For 13 crystals of four elements I calculated the band gaps with revPBE, using GPAW 26.7.0. The results are in the table below. All structures come from an earlier relaxation with PBEsol. The mean atomic mass is not a calculated result. It follows from the formula.

```
crystal,structure,mean atomic mass (u),band gap (eV)
Ba2TiNbS6,P-3m1,61,0.000
Y2FeCo3B4,C222,45,0.000
Zr4Nb2C3N3,P3m1,52,0.000
In4Sb2AsP,Pm,101,0.000
ZrHfSiGe,Pm,93,0.000
GaIn5As3P3,Cm,80,0.269
YSc2InN4,P2/m,44,0.844
YScGaN3,Imm2,41,0.997
YGa2InO6,R32,44,2.098
YAlGaN3,P2_1,38,2.490
Ca2ZrSnO6,Pmm2,39,2.638
LiInW2O8,C2/c,51,3.147
LaScNb2O8,I-4,41,3.504
```

Mean band gap: 2.847 eV for the 4 crystals that contain oxygen, 0.511 eV for all others. Where the band gap is larger, the mean atomic mass is usually lower. One case against the trend: for LiInW2O8 the band gap is 3.147 eV and the mean atomic mass is 51 u, for YScGaN3 the band gap is 0.997 eV and the mean atomic mass is 41 u. The larger band gap here comes with the higher mean atomic mass. A further case is GaIn5As3P3 compared with Y2FeCo3B4. Its band gap is larger (0.269 eV versus 0.000 eV), and still the mean atomic mass comes out higher for GaIn5As3P3, at 80 u against 45 u for Y2FeCo3B4. Keep in mind that some of these crystals exist only on paper. Whether all of them can be made is not something these calculations show.